Computed minimum direct gaps for crystals of space group Cm

The table below collects the minimum direct gaps for 8 crystals of space group Cm, computed with PBEsol in SIESTA. Just so it's clear where the structures come from, they had been relaxed with LDA beforehand, not with the method used for these values. Mean atomic mass is different: there is no calculation behind it, just the chemical formula.

```
crystal       minimum direct gap (eV)  mean atomic mass (u)
AlB5N6                            5.5                  13.8
LaYSc2O6                          3.4                  41.4
AlGa4InN6                         1.8                  42.1
AlGa4As5                          1.0                  68.0
Cs2Ge2Br3Cl3                      0.2                  75.7
Ge5Te4S                           0.3                  90.6
Cd6TeSe5                          0.5                  99.7
Cs2Pb2Br3Cl3                      1.6                 102.6
```

Of all the crystals here, AlB5N6 gives the largest minimum direct gap, 5.5 eV, and Cs2Ge2Br3Cl3 the smallest minimum direct gap, 0.2 eV. On the whole, minimum direct gap and mean atomic mass pull in opposite directions, in the sense that crystals whose minimum direct gap is larger mostly have a lower mean atomic mass.

One exception is Cs2Pb2Br3Cl3 against Cs2Ge2Br3Cl3: Cs2Pb2Br3Cl3 has the larger minimum direct gap (1.6 eV against 0.2 eV), yet its mean atomic mass is higher, 102.6 u against 75.7 u. If we take just the 3 crystals that contain aluminium, their minimum direct gap averages 2.8 eV, against 1.2 eV for the other crystals.